Calculations with AM05 in VASP give the density, transverse speed of sound and volume per atom listed below for 8 crystals that contain nickel.

```
crystal                density (g/cm³)  transverse speed of sound (km/s)  volume per atom (Å³)
ThNiSn (half-Heusler)            9.930                              2.31                  22.8
Zn2NiCu (Pmmm)                   8.820                              2.38                  11.9
NiSi2 (fluorite)                 4.907                              3.33                  13.0
NiPt3 (Cu3Au type)              19.265                              2.31                  13.9
MnNi3 (Cu3Au type)               8.948                              3.47                  10.7
NiAu3 (Cu3Au type)              17.618                              1.37                  15.3
ThNi2 (cubic Laves)             12.395                              1.98                  15.6
Al2NiRu (P4/mmm)                 7.088                              3.96                  12.5
```

As a general tendency, the density is lower where the transverse speed of sound is higher. The tendency does not hold for every pair. For NiPt3, the transverse speed of sound is higher than for ThNi2 (2.31 km/s and 1.98 km/s), but the density is higher (19.265 g/cm³ and 12.395 g/cm³). The highest transverse speed of sound in the table belongs to Al2NiRu, at 3.96 km/s, and the lowest to NiAu3, at 1.37 km/s.